The table lists the calculated elastic constant C44, formation energy, minimum optical phonon frequency and elastic constant C12 of 7 crystals of space group F-43m that contain tin. All values were obtained with PET-OMat-S in UPET.

```
crystal,C44 (GPa),formation energy (eV/atom),min. optical phonon at Γ (cm⁻¹),C12 (GPa)
Ni2CuSn,83,-0.0569,152,151
CoNiCuSn,83,0.0701,144,149
Ni2AgSn,49,0.0910,126,136
Ni2AuSn,41,0.0267,109,153
MnAlPtSn,25,-0.0823,79,108
LiInAuSn,4,-0.2345,59,51
HfNi4Sn,77,-0.3923,-28,137
```

In general, a higher formation energy is accompanied by a higher minimum optical phonon frequency. Counter to this tendency, the minimum optical phonon frequency of Ni2AgSn (126 cm⁻¹) is lower than that of Ni2CuSn (152 cm⁻¹), even though the formation energy of Ni2AgSn is higher (0.0910 eV/atom vs -0.0569 eV/atom). No steady trend in the formation energy is found in the series Ni2CuSn -0.0569 eV/atom, Ni2AgSn 0.0910 eV/atom, Ni2AuSn 0.0267 eV/atom, although a single element is simply replaced by successively heavier members of its group. Negative entries in the phonon frequency table correspond to imaginary frequencies. A structure with such frequencies is not stable in this form.